### Calculated values of formation energy and lattice parameter a for crystals of space group P422 that contain germanium

All values in the table below are results of calculations with PBEsol in VASP 6.6.1. They give the formation energy and lattice parameter a of 6 crystals of space group P422 that contain germanium.

| crystal | formation energy (eV/atom) | a (Å) |
|---|---|---|
| WGeTe8 | 0.11 | 6.42 |
| Hf8Al3Ge | -0.38 | 6.69 |
| Hf8AlGe3 | -0.62 | 6.59 |
| ZrHfGe2S8 | -0.86 | 6.33 |
| ZrHfGe2O8 | -2.68 | 5.10 |
| HfTi2GeO8 | -2.71 | 4.93 |

The largest lattice parameter a in the table belongs to Hf8Al3Ge, with 6.69 Å, and the smallest to HfTi2GeO8, with 4.93 Å. The formation energy and the lattice parameter a tend to rise together across the table. Of WGeTe8 and Hf8Al3Ge, it is WGeTe8 that has the higher formation energy (0.11 eV/atom, against -0.38 eV/atom for Hf8Al3Ge). Its lattice parameter a, however, is smaller: 6.42 Å against 6.69 Å.